# Computed maximum gap near the Fermi level and defect formation energy: point defects in crystals that contain niobium

For this exercise we took 14 point defects in crystals that contain niobium and calculated their maximum gap near the Fermi level and defect formation energy with PBE, using GPAW. The results are in the table.

| crystal | crystal structure | defect | max. gap near the Fermi level (eV) | defect formation energy (eV) |
|---|---|---|---|---|
| Ba2LaNbO6 | C2/m | La-on-Ba antisite, cell of 30 atoms | 3.27 | 0.231 |
| Na2NbSbO6 | R3 | Sb-on-Nb antisite, cell of 40 atoms | 2.78 | 4.181 |
| YNbO4 | P2_1 | O vacancy (site 1 of 4), cell of 23 atoms | 2.75 | 5.200 |
| Y2TaNbO8 | P2 | O vacancy (site 4 of 4), cell of 23 atoms | 2.73 | 6.284 |
| LaScNb2O8 | I-4 | O vacancy (site 2 of 2), cell of 23 atoms | 2.25 | 5.401 |
| Lu2TaNbO8 | P2 | O vacancy (site 1 of 4), cell of 23 atoms | 2.19 | 5.701 |
| Nb2O5 | C2/c | O vacancy (next to 3 Nb), cell of 27 atoms | 2.18 | 5.646 |
| TaNbO5 | Pmm2 | Ta-on-Nb antisite, cell of 28 atoms | 2.13 | -0.368 |
| RbNbO3 | P4mm | Rb interstitial, cell of 31 atoms | 2.06 | 3.044 |
| Ta3NbO10 | Amm2 | O vacancy (site 4 of 6), cell of 27 atoms | 1.96 | 5.087 |
| NbBO4 | I4_1/amd | Nb vacancy, cell of 35 atoms | 1.69 | 16.783 |
| NbVO5 | Cm | O vacancy (next to 2 Nb and 1 V), cell of 27 atoms | 1.67 | 2.789 |
| NbReWS6 | – | S vacancy (next to 2 Nb and 1 W), sheet, cell of 26 atoms | 1.04 | 2.745 |
| NbGaC2 | P6_3mc | Nb interstitial, cell of 33 atoms | 0.20 | 1.033 |

The maximum gap near the Fermi level was largest for the La-on-Ba antisite in Ba2LaNbO6 at 3.27 eV and smallest for the Nb interstitial in NbGaC2 at 0.20 eV. We also compared the defect formation energy with the maximum gap near the Fermi level, but in this table the two showed no clear relation. Each defect was neutral, and each defect energy was taken relative to the pure elements with which atoms were exchanged.